**A table of lattice thermal conductivity at 300 K and bulk modulus for crystals of three elements**

Calculated values of lattice thermal conductivity at 300 K and bulk modulus for 10 crystals of three elements are collected in the table. All calculations used PBEsol and were run in VASP.

```
crystal           lattice thermal conductivity at 300 K (W/(m K))  bulk modulus (GPa)
AlGa2Sb3 (Imm2)                                             31.41               52.79
CuSi2P3 (Imm2)                                              26.44              104.77
Zn3CdO4 (Pmm2)                                              15.41              133.19
Ca2ZnN2 (I4/mmm)                                            11.24               87.73
LiBeP (P4/nmm)                                              10.17               64.69
Mg3Te2S (I-4m2)                                              5.87               41.90
Ca2Nb2O7 (C2/m)                                              4.86               92.01
Ga2HgS4 (I-4)                                                3.10               41.18
AlPSe4 (I-4)                                                 2.05               21.42
HgCdTe2 (P-4m2)                                              1.95               41.71
```

Ordered by lattice thermal conductivity at 300 K, the crystals fall roughly into the same order of bulk modulus. The trend does not hold for AlGa2Sb3 relative to Ca2Nb2O7. The lattice thermal conductivity at 300 K is higher for AlGa2Sb3 (31.41 W/(m K)) than for Ca2Nb2O7 (4.86 W/(m K)), while the bulk modulus is lower for AlGa2Sb3 (52.79 GPa) than for Ca2Nb2O7 (92.01 GPa). Zn3CdO4 has the highest bulk modulus in the table, at 133.19 GPa, and AlPSe4 the lowest, at 21.42 GPa.